The table below lists the mean nearest-neighbour distance and maximum zone-centre phonon frequency without LO shift of 17 crystals of space group I-42d. I calculated all values with PET-MAD-S 1.6 in UPET.

| crystal | mean nearest-neighbour distance (Å) | max. phonon at Γ, no LO shift (cm⁻¹) |
|---|---|---|
| NaBO2 | 1.684 | 987.71 |
| Zr2SiN4 | 1.841 | 838.60 |
| GeSnN2 | 2.040 | 803.38 |
| BSi2As | 2.116 | 733.18 |
| GaCuS2 | 2.296 | 346.98 |
| GaAuS2 | 2.350 | 352.59 |
| SiSnP2 | 2.394 | 483.87 |
| ZnSnP2 | 2.418 | 340.29 |
| SiGe2Sn | 2.471 | 382.09 |
| GaAuSe2 | 2.473 | 236.36 |
| GePbP2 | 2.484 | 371.43 |
| SiSnAs2 | 2.501 | 394.35 |
| Ga2GeTe | 2.509 | 294.90 |
| TlAgSe2 | 2.650 | 176.03 |
| AlAuTe2 | 2.663 | 307.63 |
| ZnSnSb2 | 2.688 | 203.77 |
| InAuTe2 | 2.767 | 162.79 |

The largest mean nearest-neighbour distance in the table belongs to InAuTe2 (2.767 Å), the smallest to NaBO2 (1.684 Å). On the whole, maximum zone-centre phonon frequency without LO shift falls as mean nearest-neighbour distance rises in this table, though not in every case. Not every pair fits. The maximum zone-centre phonon frequency without LO shift of SiSnAs2 is higher than that of GaCuS2 (394.35 cm⁻¹ against 346.98 cm⁻¹), although the mean nearest-neighbour distance of SiSnAs2 is larger (2.501 Å against 2.296 Å). The same happens with GePbP2 and ZnSnP2. Although the mean nearest-neighbour distance of GePbP2 is larger than that of ZnSnP2 (2.484 Å and 2.418 Å), the maximum zone-centre phonon frequency without LO shift of GePbP2 is higher: 371.43 cm⁻¹ compared with 340.29 cm⁻¹.